# Elastic constant C44, Poisson's ratio and volume per atom across crystals that contain oxygen

The rows hold 10 crystals that contain oxygen. Their elastic constant C44, Poisson's ratio and volume per atom are calculated values, obtained with SevenNet-0 in SevenNet. The mean atomic masses need no calculation. The formulas fix them.

| crystal | structure | mean atomic mass (u) | C44 (GPa) | Poisson's ratio | volume per atom (Å³) |
|---|---|---|---|---|---|
| Na2Sn2O3 | R-3m | 47 | 6.80 | 0.265 | 18.6 |
| CaNbO3 | cubic perovskite | 36 | 32.06 | 0.357 | 13.3 |
| MgIn2SnO6 | P-6m2 | 47 | 54.91 | 0.391 | 13.1 |
| LaAl2BiO6 | P4/mmm | 50 | 121.52 | 0.269 | 10.9 |
| Sc2SnPbO6 | R3 | 51 | 47.91 | 0.327 | 13.5 |
| ZnIn4HgO8 | F-43m | 61 | 50.68 | 0.356 | 14.1 |
| ScAlIn2O4 | P-3m1 | 46 | 15.01 | 0.339 | 13.8 |
| Sr3Hf2TaO9 | P-3m1 | 63 | 90.31 | 0.302 | 14.0 |
| CaZr4O8 | R-3m | 41 | 15.80 | 0.303 | 15.6 |
| SnO2 | P3_221 | 50 | 8.73 | 0.320 | 17.7 |

The highest elastic constant C44 belongs to LaAl2BiO6 (121.52 GPa), and the lowest elastic constant C44 to Na2Sn2O3 (6.80 GPa). Sort the rows by elastic constant C44, and the volume per atom mostly falls. Sr3Hf2TaO9 and CaNbO3 go against this. Sr3Hf2TaO9 has the higher elastic constant C44 (90.31 GPa against 32.06 GPa) but the larger volume per atom (14.0 Å³ against 13.3 Å³). ZnIn4HgO8 and ScAlIn2O4 likewise go against the tendency. With 50.68 GPa, ZnIn4HgO8 has the higher elastic constant C44 of the two. ScAlIn2O4 has 15.01 GPa. Yet the volume per atom of ZnIn4HgO8, 14.1 Å³, is larger than that of ScAlIn2O4, 13.8 Å³.